Computed density, formation energy and shear modulus for crystals of space group C2/m

The density, formation energy and shear modulus shown here for 11 crystals of space group C2/m come from PBE+D3(BJ) calculations run in the unnamed code.

```
crystal   density (g/cm³)  formation energy (eV/atom)  shear modulus (GPa)
GeSnF8               4.24                       -2.33                   33
HfTaSe4              8.34                       -1.04                   32
Hf3Se2S4             6.71                       -1.57                   27
HfSeS                6.93                       -1.51                   27
ZrSeS                4.83                       -1.51                   27
HfPt3S8              7.31                       -0.70                   25
HfPt3Te8             9.54                       -0.39                   23
HfPt3Se8             8.85                       -0.53                   22
SnSeS                5.25                       -0.45                   21
Sb4Te3S3             5.67                       -0.19                   20
ZnCdCl4              3.81                       -1.19                   11
```

Crystals with a higher shear modulus tend to have a lower formation energy. HfPt3Te8 doesn't follow this tendency: its shear modulus is higher than that of ZnCdCl4 (23 GPa against 11 GPa), yet its formation energy is higher (-0.39 eV/atom against -1.19 eV/atom). Among these, GeSnF8 has the highest shear modulus (33 GPa) and ZnCdCl4 has the lowest shear modulus (11 GPa).